The table below lists the density and volume per atom of 19 crystals of three elements, calculated with r2SCAN in VASP 6.6.1. The column for mean atomic mass came from the formula alone, not from the calculations.

```
crystal          structure  density (g/cm³)  volume per atom (Å³)  mean atomic mass (u)
Ta3WC4               Pm-3m           14.678                  11.0                  96.8
Ta4NbN5              P-6m2           13.601                  10.8                  88.7
Pd8SiGe3              Pmm2           10.260                  14.8                  91.4
HfIn3N4              Pm-3m            9.419                  12.8                  72.4
TiNbCo4               R-3m            8.593                  12.1                  62.8
V2CoSe4               C2/m            6.729                  16.8                  68.1
In3Sb2P             I4/mmm            6.612                  25.9                 103.2
Ga3InN4              I-42m            6.370                  12.4                  47.5
NbV5C3                P31m            6.218                  11.4                  42.6
Ga4AsN3                 Cm            5.903                  13.9                  49.5
ScGaN2              P4/nmm            5.614                  10.6                  35.7
Be2PbS3              P-3m1            5.413                  16.4                  53.6
Y3ScO6                P3m1            5.234                  12.9                  40.8
Zn2TeS                  Cm            5.055                  23.9                  72.6
YSeF                  R-3m            4.727                  21.9                  62.3
YScO3               P2_1/m            4.692                  12.9                  36.4
Si7SnC8                 Pm            3.890                  11.0                  25.7
CaFeH3    cubic perovskite            3.838                   8.6                  19.8
Al3BP4                  Cc            2.478                  18.1                  27.0
```

In most cases, the crystals with the higher density also showed the higher mean atomic mass. Comparing Ga3InN4 with Zn2TeS gave an exception. Ga3InN4 had a higher density, 6.370 g/cm³ against 5.055 g/cm³, and still a mean atomic mass that was lower, 47.5 u against 72.6 u. Zn2TeS came out less dense than Ga3InN4 despite its heavier atoms. The reason was its larger volume per atom, 23.9 Å³ compared with 12.4 Å³. The trend also failed for NbV5C3 and YSeF. Although NbV5C3 had a higher density than YSeF (6.218 g/cm³ vs. 4.727 g/cm³), the mean atomic mass of NbV5C3 (42.6 u) was lower than that of YSeF (62.3 u). For YSeF the mean atomic mass was higher than for NbV5C3, yet the density was lower. This followed from the volume per atom, which was 21.9 Å³ for YSeF and 11.4 Å³ for NbV5C3. Of the crystals in the table, Ta3WC4 had the highest density (14.678 g/cm³) and Al3BP4 the lowest density (2.478 g/cm³). A similar density did not mean a similar mean atomic mass: V2CoSe4 had 6.729 g/cm³ and 68.1 u, In3Sb2P had 6.612 g/cm³ and 103.2 u.